We calculate density of states near the Fermi level and substitution energy for 15 point defects in crystals that contain cobalt with r2SCAN+rVV10, running the unnamed code, and list the results below.

```
crystal,crystal structure,defect,DOS within 0.4 eV of the Fermi level (states/eV per atom),substitution energy (eV)
Co3CuN,Pm-3m,"B-doped, cell of 40 atoms",0.5,1.20
Co3W,P6_3/mmc,"Ti-doped, cell of 24 atoms",0.6,-1.19
V3Co,Pm-3n,"Nb-doped, cell of 32 atoms",0.9,0.55
V7Co,Im-3m,"Mo-doped, cell of 32 atoms",1.2,-0.25
CoSi2,fluorite,"As-doped, cell of 24 atoms",0.2,2.68
CoPdO2,R-3m,"Al-doped, cell of 28 atoms",0.2,-4.63
TaAlCoRu,P4mm,"Ni-doped, cell of 32 atoms",0.6,0.88
CoPtO2,R-3m,"Zn-doped, cell of 28 atoms",0.3,0.36
Al3Co,P4/mmm,"Au-doped, cell of 32 atoms",0.4,0.85
TiCo2,cubic Laves,"Pt-doped, cell of 24 atoms",1.3,-0.66
AlFeCo2,Heusler,"Cd-doped, cell of 32 atoms",0.5,2.87
Ti4Co7Ge6,Im-3m,"As-doped, cell of 34 atoms",0.8,-0.11
TiCoSi,P-62m,"Fe-doped, cell of 27 atoms",0.6,0.51
Co4RuSi10,Immm,"Pd-doped, cell of 30 atoms",0.3,0.40
Al3CoNi2,P-3m1,"Sn-doped, cell of 36 atoms",0.6,1.70
```

The substitution energy spans from -4.63 eV for Al-doped CoPdO2 to 2.87 eV for Cd-doped AlFeCo2. The density of states near the Fermi level does not follow the substitution energy in any clear way here. For the 4 entries that contain aluminium, the mean substitution energy comes to 1.57 eV. The other entries give -0.10 eV. Each defect is neutral, and its energy counts atoms exchanged with the pure elements.